Calculated density and mean nearest-neighbour distance for crystals that contain germanium

For 7 crystals that contain germanium, the density and mean nearest-neighbour distance were calculated with PBEsol using GPAW 26.7.0. The results are collected in the following table.

| crystal | structure | density (g/cm³) | mean nearest-neighbour distance (Å) |
|---|---|---|---|
| CaGaGeH | P3m1 | 4.437 | 2.10 |
| SiGe5Sn2 | Fmm2 | 5.174 | 2.49 |
| Ge2Sn2SeS3 | Pm | 5.253 | 2.66 |
| BeCdGe2As4 | I-4 | 5.284 | 2.36 |
| Co2PtGe6 | Immm | 8.804 | 2.45 |
| Hf3Co2Ge3 | Cmcm | 11.566 | 2.49 |
| Ni2Ir4Ge3 | Amm2 | 15.166 | 2.48 |

The mean nearest-neighbour distance and the density do not appear to be related in any systematic way for these crystals. The crystals SiGe5Sn2 and Ni2Ir4Ge3 have nearly the same mean nearest-neighbour distance (2.49 Å and 2.48 Å) but clearly different values of density (5.174 g/cm³ and 15.166 g/cm³).